Band gap and effective electron mass for a set of crystals that contain silver

Using PBEsol in VASP, we obtain the band gap and effective electron mass of 13 crystals that contain silver. The table below lists the results. For the structures, we rely on a prior relaxation with PBE.

| crystal | band gap (eV) | electron mass (mₑ) |
|---|---|---|
| Ag3I2Br (P-6m2) | 0.48 | 0.140 |
| Cs5AgSeS2 (Cm) | 0.82 | 0.325 |
| Na7AgO4 (R-3m) | 0.92 | 0.442 |
| Cs5AgS3 (P-62m) | 0.89 | 0.352 |
| RbAg3O2 (P-3m1) | 1.26 | 1.644 |
| Ag3PS4 (I-42m) | 0.81 | 0.181 |
| LiAgS (I4/mmm) | 1.87 | 0.355 |
| CsAg3O2 (P-3m1) | 1.35 | 1.333 |
| Li7AgO4 (R-3m) | 2.14 | 0.863 |
| Li2Ag2SO (Immm) | 1.09 | 0.336 |
| Li4Ag4SO3 (Imm2) | 1.08 | 0.495 |
| Li4Ag4S3O (Imm2) | 1.27 | 0.381 |
| Cs5AgSe2S (Cm) | 0.84 | 0.313 |

In most cases, a crystal with a larger effective electron mass also has a larger band gap. Compared with LiAgS, RbAg3O2 has a larger effective electron mass, 1.644 mₑ against 0.355 mₑ, but a band gap that is smaller, 1.26 eV against 1.87 eV. For the crystals that contain sulfur, 8 in number, the mean effective electron mass is 0.342 mₑ, while the remaining crystals average 0.884 mₑ. The effective electron mass hardly separates Cs5AgS3 (0.352 mₑ) from LiAgS (0.355 mₑ), yet their band gap does: 0.89 eV against 1.87 eV. The effective electron mass is largest for RbAg3O2, at 1.644 mₑ, and smallest for Ag3I2Br, at 0.140 mₑ.